We ran PBEsol in VASP on 17 crystals of space group I4/m. What came out is the mean nearest-neighbour distance and formation energy you see in the table.

\begin{tabular}{lrr}
\hline
crystal & mean nearest-neighbour distance (Å) & formation energy (eV/atom) \\
\hline
Sr2TiNbO6 & 2.1112 & -3.1543 \\
Ca2HfRuO6 & 2.0687 & -2.6702 \\
Ba2NbSnO6 & 2.1669 & -2.6226 \\
Sr2ZnWO6 & 2.0682 & -2.5564 \\
Sc2ZnGeO6 & 1.9203 & -2.3415 \\
TaInPb2O6 & 2.1288 & -1.9317 \\
Sr2RuPbO6 & 2.1059 & -1.8395 \\
HfGe2SnO6 & 2.1176 & -1.8233 \\
Li4ReO4 & 1.8972 & -1.7818 \\
Ti5S4 & 2.4563 & -1.4026 \\
Zr4HfS10 & 2.6636 & -1.3332 \\
Ba2CaWSe6 & 2.6762 & -1.2109 \\
Zr4HfSe10 & 2.7627 & -1.0309 \\
Al4Pt & 2.7261 & -0.3878 \\
Ga2Te5 & 2.7033 & -0.2124 \\
Ag4TeSe5 & 2.7155 & -0.0520 \\
CoNi4 & 2.4378 & -0.0016 \\
\hline
\end{tabular}

Which crystal has the highest formation energy? That's CoNi4, at -0.0016 eV/atom. The lowest belongs to Sr2TiNbO6, at -3.1543 eV/atom. Put the formation energy next to the mean nearest-neighbour distance. Mostly, when one goes up, so does the other. The trend isn't perfect. Compare Li4ReO4 with Ba2NbSnO6. Formation energy: -1.7818 eV/atom and -2.6226 eV/atom. Mean nearest-neighbour distance: 1.8972 Å and 2.1669 Å. So Li4ReO4 has the higher formation energy, but its mean nearest-neighbour distance is smaller. Another exception is Sc2ZnGeO6 and Sr2TiNbO6. Of the two, Sc2ZnGeO6 has the higher formation energy, -2.3415 eV/atom to -3.1543 eV/atom. Yet the mean nearest-neighbour distance of Sc2ZnGeO6 is smaller, 1.9203 Å to 2.1112 Å. Split the table. The 9 crystals that contain oxygen have a mean formation energy of -2.3024 eV/atom. The others have -0.7039 eV/atom.